The table below lists the work function, density of states near the Fermi level and surface energy of 8 films with (100) faces, all calculated with r2SCAN in VASP.

```
crystal,crystal structure,film,work function (eV),DOS within 0.2 eV of the Fermi level (states/eV per atom),surface energy (J/m²)
TaMoO4(100),Cmmm,3.5 Å,6.212,0.685,1.2
ZrTi2N3(100),C2/m,13.0 Å,2.314,0.378,1.2
Pd4S(100),P-42_1c,7.7 Å,4.879,0.601,1.4
TiWO4(100),I-4m2,5.8 Å,4.494,0.462,1.4
Al6CuRu2(100),C2/m,8.4 Å,3.870,0.335,1.7
RuO2(100),rutile,4.5 Å,5.521,0.844,1.8
Hf2TiN3(100),P2_1/m,5.4 Å,3.907,0.335,2.8
V8N(100),P4_2/mnm,17.2 Å,4.760,1.006,2.9
```

On the whole, the work function rises along with the density of states near the Fermi level: where the density of states near the Fermi level is higher, the work function is usually larger too. Not every pair follows the trend. Compare V8N(100) and TaMoO4(100): the density of states near the Fermi level is 1.006 states/eV per atom for V8N(100) and 0.685 states/eV per atom for TaMoO4(100), while the work function is 4.760 eV and 6.212 eV, so here the work function is smaller for the crystal whose density of states near the Fermi level is higher.